**Results: density of states near the Fermi level and work function of single layers**

This page collects the density of states near the Fermi level and work function of 16 single layers, as calculated with PBEsol in GPAW. Structures were not relaxed in these runs but taken from a prior relaxation with PBE.

```
crystal       DOS within 0.2 eV of the Fermi level (states/eV per atom)  work function (eV)
PtMoS4                                                            0.783                5.27
TiVS4                                                             0.578                5.73
ZrVS4                                                             0.559                5.89
Ta3Se4S2                                                          0.509                4.84
HfVS4                                                             0.492                5.90
TaSnSe4                                                           0.448                5.39
ScNbTe2Se2                                                        0.364                5.17
ReMoTe4                                                           0.361                4.39
Zr2HfPtTe8                                                        0.341                4.81
GaSbTeSe2                                                         0.313                5.41
TiReS4                                                            0.305                5.87
Y2C2IBr                                                           0.304                4.53
YCBr                                                              0.281                4.63
In2SnTe4                                                          0.260                5.06
ZrSnSe4                                                           0.215                5.93
ScNb2InSe4S4                                                      0.187                5.62
```

- Of all the entries, PtMoS4 comes out with the highest density of states near the Fermi level (0.783 states/eV per atom) and ScNb2InSe4S4 with the lowest density of states near the Fermi level (0.187 states/eV per atom).
- Knowing the work function of a crystal in this table tells one little about its density of states near the Fermi level.
- The work function of HfVS4 and of ZrSnSe4 is nearly identical, at 5.90 eV and 5.93 eV, yet the density of states near the Fermi level is 0.492 states/eV per atom for HfVS4 and 0.215 states/eV per atom for ZrSnSe4.